**Calculated change in volume per atom, maximum gap near the Fermi level and distance to the site's neighbours of arsenic-doped crystals**

The following table gives change in volume per atom, maximum gap near the Fermi level and distance to the site's neighbours for each of 15 arsenic-doped crystals, as calculated at the PBE+D3(BJ) level in the unnamed code.

```json
[
  {"crystal": "W4Se5S3", "crystal structure": "Cm", "defect": "As-doped, cell of 24 atoms", "change in volume (%)": -0.68, "max. gap near the Fermi level (eV)": 0.733, "mean distance to neighbours (Å)": 2.549},
  {"crystal": "GaS", "crystal structure": "R-3m", "defect": "As-doped, +2.4% biaxial strain in the (0001) plane, cell of 64 atoms", "change in volume (%)": -0.69, "max. gap near the Fermi level (eV)": 0.683, "mean distance to neighbours (Å)": 2.427},
  {"crystal": "AgBiP2Se6", "crystal structure": "R-3", "defect": "As-doped, cell of 40 atoms", "change in volume (%)": -0.36, "max. gap near the Fermi level (eV)": 0.680, "mean distance to neighbours (Å)": 2.289},
  {"crystal": "MoSe2", "crystal structure": "R3m", "defect": "As-doped, −0.75% biaxial strain in the (0001) plane, cell of 36 atoms", "change in volume (%)": -1.85, "max. gap near the Fermi level (eV)": 0.621, "mean distance to neighbours (Å)": 2.535},
  {"crystal": "MoSeS", "crystal structure": "R3m", "defect": "As-doped, −3% biaxial strain in the (0001) plane, cell of 36 atoms", "change in volume (%)": -1.51, "max. gap near the Fermi level (eV)": 0.605, "mean distance to neighbours (Å)": 2.515},
  {"crystal": "WMo3Se3S5", "crystal structure": "Pm", "defect": "As-doped, cell of 24 atoms", "change in volume (%)": -1.24, "max. gap near the Fermi level (eV)": 0.572, "mean distance to neighbours (Å)": 2.535},
  {"crystal": "WMoSe2S2", "crystal structure": "P3m1", "defect": "As-doped, cell of 48 atoms", "change in volume (%)": -0.47, "max. gap near the Fermi level (eV)": 0.498, "mean distance to neighbours (Å)": 2.548},
  {"crystal": "Mo4TeSe4S3", "crystal structure": "Cm", "defect": "As-doped, cell of 24 atoms", "change in volume (%)": -1.68, "max. gap near the Fermi level (eV)": 0.420, "mean distance to neighbours (Å)": 2.509},
  {"crystal": "WTeS", "crystal structure": "R3m", "defect": "As-doped, cell of 36 atoms", "change in volume (%)": -0.20, "max. gap near the Fermi level (eV)": 0.409, "mean distance to neighbours (Å)": 2.548},
  {"crystal": "WS2", "crystal structure": "P6_3/mmc", "defect": "As-doped, +2.4% biaxial strain in the (0001) plane, cell of 24 atoms", "change in volume (%)": -0.75, "max. gap near the Fermi level (eV)": 0.400, "mean distance to neighbours (Å)": 2.542},
  {"crystal": "Mo4Se3S5", "crystal structure": "P3m1", "defect": "As-doped, cell of 36 atoms", "change in volume (%)": -0.65, "max. gap near the Fermi level (eV)": 0.382, "mean distance to neighbours (Å)": 2.533},
  {"crystal": "ScSbTeSe2", "crystal structure": "R3m", "defect": "As-doped, cell of 35 atoms", "change in volume (%)": -2.00, "max. gap near the Fermi level (eV)": 0.352, "mean distance to neighbours (Å)": 2.634},
  {"crystal": "InSbTe2S", "crystal structure": "R3m", "defect": "As-doped, cell of 35 atoms", "change in volume (%)": -1.42, "max. gap near the Fermi level (eV)": 0.246, "mean distance to neighbours (Å)": 2.914},
  {"crystal": "WSeS", "crystal structure": "P3m1", "defect": "As-doped, cell of 36 atoms", "change in volume (%)": -0.45, "max. gap near the Fermi level (eV)": 0.230, "mean distance to neighbours (Å)": 2.544},
  {"crystal": "Ga3In3Te4Se2", "crystal structure": "Cm", "defect": "As-doped, cell of 36 atoms", "change in volume (%)": -2.38, "max. gap near the Fermi level (eV)": 0.213, "mean distance to neighbours (Å)": 2.565}
]
```

Of all entries, As-doped Ga3In3Te4Se2 shows the smallest change in volume per atom, −2.38 %, and As-doped WTeS the largest, −0.20 %. Comparing the change in volume per atom with the distance to the site's neighbours across the table reveals no consistent pattern. The 11 crystals that contain sulfur have a mean change in volume per atom of −0.89 %, the others one of −1.65 %.